Calculations with MACE-MPA-0 in MACE gave the maximum zone-centre phonon frequency without LO shift, shear modulus, elastic constant C11 and elastic constant C44 of 7 crystals of space group Pm-3m. The table shows the results.

| crystal | max. phonon at Γ, no LO shift (cm⁻¹) | shear modulus (GPa) | C11 (GPa) | C44 (GPa) |
|---|---|---|---|---|
| Ba3GeSe4 | 131.3 | 22.4 | 96.2 | 15.03 |
| Ba3GeS4 | 188.4 | 25.0 | 102.1 | 17.44 |
| Ba3GeO4 | 246.9 | 35.5 | 128.3 | 32.26 |
| Sc3BBi | 356.0 | 50.1 | 135.6 | 48.34 |
| Cu3HgC | 427.9 | 31.9 | 192.1 | 21.49 |
| CdNi3C | 437.6 | 64.1 | 275.4 | 57.35 |
| PrB6 | 1245.3 | 89.0 | 402.3 | 60.83 |

In this table, the shear modulus of PrB6 is the highest, at 89.0 GPa. That of Ba3GeSe4 is the lowest, at 22.4 GPa. Sorted by shear modulus, the crystals fall in exactly the same order as sorted by elastic constant C44. There is no exception. Among these crystals, 3 contain germanium. Their mean shear modulus is 27.6 GPa. For the rest it is 58.8 GPa.